Crystals of space group P-1 that contain arsenic: lattice parameter a, minimum direct gap and lattice parameter b

Calculations with r2SCAN in VASP gave the lattice parameter a, minimum direct gap and lattice parameter b shown here. The table contains 6 crystals of space group P-1 that contain arsenic.

```
crystal          a (Å)  minimum direct gap (eV)   b (Å)
Li3GaMo2As2O14  5.2007                     3.35  5.4503
Li3InMo2As2O14  5.2888                     3.32  5.4938
PdPtAs4         4.7514                     0.81  4.7750
NaAs3H2O9       7.2150                     3.66  7.5543
Li3AlMo2As2O14  5.1780                     3.31  5.4243
Zr7As4O8        6.5441                     0.77  6.8634
```

- The largest lattice parameter a in the table belongs to NaAs3H2O9, at 7.2150 Å. The smallest belongs to PdPtAs4, at 4.7514 Å.
- Each step up in lattice parameter b is also a step up in lattice parameter a. The two orders agree without exception.
- Consider the series Li3AlMo2As2O14 5.1780 Å, Li3GaMo2As2O14 5.2007 Å, Li3InMo2As2O14 5.2888 Å. One element moves down its group, and the lattice parameter a rises at every step.
- Split the table by whether the crystals contain molybdenum. The 3 that do have a mean lattice parameter a of 5.2225 Å. The others average 6.1702 Å.